For this exercise we took 6 crystals that contain caesium and calculated their band gaps with WC, using GPAW. The results are in the table. Before these calculations, the crystal structures had been relaxed with r2SCAN. Unlike the other columns, the mean atomic mass needed no calculation. We worked it out from the formula. It is common for WC to give band gaps smaller than those found by measurement.

| crystal | structure | band gap (eV) | mean atomic mass (u) |
|---|---|---|---|
| CsPbI3 | Pnma | 2.398 | 144.2 |
| CsPbI3 | P4/mbm | 1.384 | 144.2 |
| CsPbI2Br | P4/mmm | 1.320 | 134.8 |
| Cs4Te3Se3 | P1 | 0.705 | 115.1 |
| CsO2 | I4/mmm | 0.000 | 55.0 |
| CsFeMo2O8 | P-3m1 | 0.866 | 42.4 |

When we sorted the crystals by mean atomic mass, the band gap mostly rose along with it: where the mean atomic mass was higher, the band gap was usually larger too. The trend did not hold for every pair. Cs4Te3Se3 had the higher mean atomic mass (115.1 u against 42.4 u), yet its band gap (0.705 eV) was smaller than that of CsFeMo2O8 (0.866 eV).

The mean band gap was 1.701 eV for the 3 crystals that contain lead and 0.524 eV for all the others. Looking down the band gap column, we found the largest value for CsPbI3 (Pnma) (2.398 eV) and the smallest for CsO2 (0.000 eV).